Each row of the table is one of 11 crystals of space group P3m1, and the columns give the maximum zone-centre phonon frequency without LO shift, product of resistivity and mean free path and mean nearest-neighbour distance. All values come from calculations with PBEsol, run in the unnamed plane-wave code.

| crystal | max. phonon at Γ, no LO shift (cm⁻¹) | resistivity × mean free path (×10⁻¹⁶ Ω m²) | mean nearest-neighbour distance (Å) |
|---|---|---|---|
| Al3PN2 | 691.45 | 32.23 | 1.9676 |
| TiWN | 612.15 | 10.09 | 2.0726 |
| TiMoC | 673.75 | 18.65 | 2.0998 |
| VWCN | 731.55 | 32.04 | 2.1161 |
| Hf2TiC2N | 667.86 | 14.16 | 2.2185 |
| TiMoSi | 421.11 | 14.46 | 2.5326 |
| AlCuAgIr | 378.53 | 9.59 | 2.5626 |
| CuPd2Sb | 228.68 | 12.05 | 2.6160 |
| InAuPdGe | 169.70 | 10.51 | 2.6341 |
| CuAgSn2 | 189.24 | 7.92 | 2.7276 |
| In3CuAg | 152.20 | 10.71 | 2.7738 |

There is a tendency, with some exceptions, for the maximum zone-centre phonon frequency without LO shift to be higher in crystals where the product of resistivity and mean free path is larger. Compare CuPd2Sb with TiWN. Although CuPd2Sb has the larger product of resistivity and mean free path (12.05 ×10⁻¹⁶ Ω m², against 10.09 ×10⁻¹⁶ Ω m² for TiWN), its maximum zone-centre phonon frequency without LO shift of 228.68 cm⁻¹ is lower than the 612.15 cm⁻¹ of TiWN. The mean product of resistivity and mean free path is 22.13 ×10⁻¹⁶ Ω m² for the 4 crystals that contain nitrogen and 11.98 ×10⁻¹⁶ Ω m² for all the others.

Whether each of these crystals can be made is not something these calculations can show. Some exist only on paper.